The table lists 9 crystals of space group Pbam together with their lattice parameter c, density and lattice parameter b. All values were calculated with SevenNet-l3i5 in SevenNet.

```
crystal   c (Å)  density (g/cm³)  b (Å)
HfCd2O4    3.23            8.286  10.40
Ta2O5      3.63            5.782  11.98
Pb3O4      3.50            9.135  10.14
Mg2SnO4    3.11            4.758   9.96
Na2MnCl4   3.88            2.482  11.93
Na2MgCl4   3.84            2.192  11.98
Sr2HfO4    3.37            6.542  10.31
TiCd2O4    3.09            6.452  10.15
Zn2SiO4    2.82            5.551   9.45
```

There is a general trend between the lattice parameter b and the lattice parameter c. It is not strict, but a larger lattice parameter b mostly means a larger lattice parameter c. An example against the trend is HfCd2O4 compared with Pb3O4. With 10.40 Å against 10.14 Å, HfCd2O4 has the larger lattice parameter b. Its lattice parameter c, however, is smaller: 3.23 Å against 3.50 Å.